Computed gap between filled and empty levels and maximum atomic spin moment for point defects in crystals that contain oxygen

For this numerical experiment the gap between filled and empty levels and maximum atomic spin moment of 7 point defects in crystals that contain oxygen were calculated with HSE06@PBE, using GPAW, and the results are collected in the following table. The geometries entering the calculations had been obtained earlier by relaxation with LDA.

| crystal | crystal structure | defect | gap between filled and empty levels (eV) | max. spin moment of an atom (μB) |
|---|---|---|---|---|
| Al2O3 | C2/m | Zr-doped, cell of 30 atoms | 1.66 | 0.5 |
| LiAlO2 | R-3m | F interstitial, cell of 29 atoms | 3.34 | 0.3 |
| LiAlC2O6 | R-3 | N-doped, cell of 40 atoms | 3.37 | 0.3 |
| Rb3TaO8 | I-42m | N-doped, cell of 24 atoms | 3.22 | 0.2 |
| Zr3HfO8 | Pmm2 | N-doped, cell of 24 atoms | 1.53 | 0.2 |
| SiO2 | P4_12_12 | 12.5% B | 0.99 | 0.1 |
| CaHf2O5 | Cmcm | H-doped, cell of 32 atoms | 0.88 | 0.1 |

The gap between filled and empty levels spans a range from 0.88 eV for H-doped CaHf2O5 up to 3.37 eV for N-doped LiAlC2O6. Crystals with a larger maximum atomic spin moment tend to have a larger gap between filled and empty levels as well, although the trend is not strict. One pair that departs from this trend is Zr-doped Al2O3 and the F interstitial in LiAlO2. Although the maximum atomic spin moment of Zr-doped Al2O3 is larger (0.5 μB compared with 0.3 μB), its gap between filled and empty levels of 1.66 eV is smaller than the 3.34 eV found for the F interstitial in LiAlO2.